# Computed values for crystals of space group F-43m: mean nearest-neighbour distance and formation energy

These are my PET-OMAD-S results from UPET 0.3.1 for 8 crystals of space group F-43m, listing the mean nearest-neighbour distance and formation energy of each.

| crystal | mean nearest-neighbour distance (Å) | formation energy (eV/atom) |
|---|---|---|
| Si5GeN8 | 1.834 | −1.03 |
| Al2SbAs | 2.529 | −0.24 |
| Li2GaPd | 2.603 | −0.54 |
| Li2AlPd | 2.613 | −0.51 |
| TiTaCuRu | 2.673 | −0.17 |
| Li2AlAg | 2.699 | −0.24 |
| Li2InPd | 2.733 | −0.49 |
| LiMgPdSb | 2.802 | −0.60 |

As far as I can tell, the formation energy doesn't follow the mean nearest-neighbour distance here, in either direction. Of all the entries, LiMgPdSb comes out with the largest mean nearest-neighbour distance (2.802 Å), while the smallest mean nearest-neighbour distance belongs to Si5GeN8 (1.834 Å). In the series Li2AlPd 2.613 Å, Li2GaPd 2.603 Å, Li2InPd 2.733 Å, where only one element changes down a group, the mean nearest-neighbour distance goes up at some steps and down at others.